The following table gives the work function, density of states near the Fermi level and surface energy of 11 films with (11-20) faces. The values are results of PBE calculations carried out in SIESTA.

| crystal | crystal structure | film | work function (eV) | DOS within 0.2 eV of the Fermi level (states/eV per atom) | surface energy (J/m²) |
|---|---|---|---|---|---|
| Al4CuIr(11-20) | R-3m | 6.2 Å | 4.232 | 0.51 | 1.5 |
| Li2ZnSi3(11-20) | P3m1 | 6.1 Å | 4.208 | 0.36 | 0.9 |
| WMoSb2(11-20) | P-6m2 | 7.1 Å | 4.207 | 0.70 | 0.7 |
| CdCu2Sn(11-20) | P-6m2 | 6.3 Å | 4.188 | 0.49 | 0.9 |
| LuRuS2(11-20) | R-3m | 3.9 Å | 3.789 | 0.93 | 0.8 |
| RuMo(11-20) | WC type | 6.9 Å | 3.745 | 1.25 | 2.8 |
| FeCo(11-20) | R-3m | 6.4 Å | 3.743 | 1.27 | 2.7 |
| HfWN2(11-20) | P-6m2 | 5.9 Å | 3.714 | 0.67 | 2.5 |
| FeNi(11-20) | WC type | 3.7 Å | 3.708 | 1.32 | 2.6 |
| NbVN2(11-20) | P-6m2 | 7.2 Å | 3.686 | 0.67 | 2.9 |
| HfTaN2(11-20) | P-6m2 | 7.6 Å | 3.602 | 0.54 | 2.5 |

On the whole, the surface energy is lower where the work function is larger. The tendency fails for RuMo(11-20) relative to HfTaN2(11-20): the work function is larger for RuMo(11-20) (3.745 eV, as against 3.602 eV), whereas the surface energy is higher (2.8 J/m², as against 2.5 J/m²). Al4CuIr(11-20) shows the largest work function in the table (4.232 eV), HfTaN2(11-20) the smallest (3.602 eV). Averaged over the 3 crystals that contain nitrogen, the work function is 3.667 eV, against 3.978 eV for the others.